## A table of point defects in crystals that contain sulfur with their change in volume per atom, maximum gap near the Fermi level and distance to the site's neighbours

The following table holds 13 point defects in crystals that contain sulfur. For each of them the change in volume per atom, maximum gap near the Fermi level and distance to the site's neighbours were calculated with PBE+D3(BJ), and the program used was VASP 6.6.1.

<table>
<tr><th>crystal</th><th>crystal structure</th><th>defect</th><th>change in volume (%)</th><th>max. gap near the Fermi level (eV)</th><th>mean distance to neighbours (Å)</th></tr>
<tr><td>HfS2</td><td>CdI2 type</td><td>8.33% N, +3% biaxial strain in the (0001) plane</td><td>−2.76</td><td>0.722</td><td>2.0587</td></tr>
<tr><td>TiSnS4</td><td>P-3m1</td><td>N-doped, −0.8% biaxial strain in the (0001) plane, cell of 24 atoms</td><td>−2.62</td><td>0.459</td><td>1.9381</td></tr>
<tr><td>Al4TeSeS2</td><td>P3m1</td><td>Zn-doped, cell of 32 atoms</td><td>−1.36</td><td>0.711</td><td>2.6196</td></tr>
<tr><td>W3MoSe4S4</td><td>Cm</td><td>12.5% Cl</td><td>−0.83</td><td>0.437</td><td>2.5145</td></tr>
<tr><td>W2Mo2SeS7</td><td>Cm</td><td>P-doped, cell of 24 atoms</td><td>−0.77</td><td>0.528</td><td>2.4133</td></tr>
<tr><td>WMoSe2S2</td><td>P3m1</td><td>8.33% Cl</td><td>−0.75</td><td>0.239</td><td>2.4869</td></tr>
<tr><td>GaIn3Se2S2</td><td>P3m1</td><td>As-doped, cell of 32 atoms</td><td>−0.73</td><td>0.273</td><td>2.6157</td></tr>
<tr><td>Sb2S3</td><td>R-3m</td><td>As-doped, +1.5% biaxial strain in the (0001) plane, cell of 35 atoms</td><td>−0.51</td><td>0.266</td><td>2.8573</td></tr>
<tr><td>Mo4SeS7</td><td>P3m1</td><td>14.3% As</td><td>−0.07</td><td>0.415</td><td>2.6155</td></tr>
<tr><td>SiS2</td><td>Ibam</td><td>As-doped, cell of 36 atoms</td><td>0.19</td><td>1.411</td><td>2.3553</td></tr>
<tr><td>PtSnS4</td><td>P2/m</td><td>6.25% As, −2.25% biaxial strain in the (001) plane</td><td>0.70</td><td>0.374</td><td>2.6418</td></tr>
<tr><td>YBi2SbS6</td><td>Cm</td><td>8.33% Br</td><td>2.85</td><td>0.887</td><td>3.0833</td></tr>
<tr><td>MoS2</td><td>P6_3/mmc</td><td>I-doped, cell of 24 atoms</td><td>3.19</td><td>0.432</td><td>2.7775</td></tr>
</table>

Of all the crystals in the table, YBi2SbS6 with 8.33% Br has the largest distance to the site's neighbours, 3.0833 Å, and N-doped TiSnS4 the smallest, 1.9381 Å. On the whole, the distance to the site's neighbours is larger where the change in volume per atom is larger, although this is a tendency and not a strict rule. One exception: As-doped SiS2 has a larger change in volume per atom than Zn-doped Al4TeSeS2 (0.19 % against −1.36 %), while its distance to the site's neighbours is smaller (2.3553 Å against 2.6196 Å).